The band gaps tabulated here were calculated for 13 crystals of space group Cm. The calculations used PBEsol and were run in GPAW. The crystal structures were relaxed beforehand with PBE, a different method from the one used for the values here. The column for mean atomic mass follows from each formula alone and is independent of the calculations.

| crystal | mean atomic mass (u) | band gap (eV) |
|---|---|---|
| Si4Ge3Sn3 | 68.6 | 0.0 |
| AlGaIn4As5P | 80.1 | 0.0 |
| Al8Ge3C3 | 33.6 | 0.0 |
| GaIn2Sb2As | 103.0 | 0.0 |
| Si11Pb | 43.0 | 0.0 |
| Si11Sn | 35.6 | 0.2 |
| Ge2Bi2Te4S | 122.9 | 0.2 |
| Zn3Be2Te3S2 | 66.1 | 0.4 |
| Si11Ge | 31.8 | 0.5 |
| AlGaIn4P6 | 61.8 | 0.8 |
| HfSnC2 | 80.3 | 1.7 |
| ScAl2GaSiO8 | 25.0 | 3.4 |
| ZrHf3O8 | 62.9 | 4.6 |

Moving down the group within the series Si11Ge 0.5 eV, Si11Sn 0.2 eV, Si11Pb 0.0 eV, the band gap goes down each time. There is no evident trend linking the band gap to the mean atomic mass across these entries. AlGaIn4P6 and ZrHf3O8 are practically level in mean atomic mass, with 61.8 u and 62.9 u, yet their band gap differs clearly, being 0.8 eV for the former and 4.6 eV for the latter.